## Calculated maximum zone-centre phonon frequency without LO shift, Young's modulus, density and Poisson's ratio of crystals that contain platinum

Listed below are 15 crystals that contain platinum with their maximum zone-centre phonon frequency without LO shift, Young's modulus, density and Poisson's ratio. The values were calculated in MACE at the MACE-MPA-0 level.

```
crystal             max. phonon at Γ, no LO shift (cm⁻¹)  Young's modulus (GPa)  density (g/cm³)  Poisson's ratio
Al8CoNi4Pt (P2/m)                                    364                 199.16            6.136             0.27
Co2Ni2PtSi10 (R3m)                                   361                 131.71            5.712             0.37
CoPd6PtSi8 (Pm)                                      352                 169.93            8.058             0.32
NiAu2PtSi4 (Pm)                                      350                  69.81            9.526             0.38
NbAl5Pt2 (I4/mmm)                                    322                 173.22            8.437             0.29
Ni2PtRuGe4 (Pm)                                      261                 136.08            9.716             0.33
MnFeNiPt (Pmmm)                                      261                 231.13           11.541             0.29
Fe2NiPt (Cmmm)                                       256                 221.74           11.753             0.31
NiPd2PtGe2 (P-4m2)                                   253                  94.35           11.265             0.40
NiCu2Pt (R-3m)                                       253                 173.75           12.258             0.33
FeNi3Pt4 (P-4m2)                                     236                 219.35           15.386             0.34
FeCo3Ni3Pt (P4mm)                                    232                 252.08           10.629             0.29
MnFePdPt (Pmmm)                                      224                 189.74           11.882             0.32
CoCu2Pt (Pmmm)                                       221                 161.53           12.331             0.34
PtRu5 (P-6m2)                                        221                 443.59           13.713             0.27
```

Crystals with a higher Poisson's ratio mostly had a lower Young's modulus. One counterexample was FeNi3Pt4, whose Poisson's ratio of 0.34 was higher than that of CoPd6PtSi8, at 0.32. Its Young's modulus, 219.35 GPa, was nevertheless higher than the 169.93 GPa found for CoPd6PtSi8.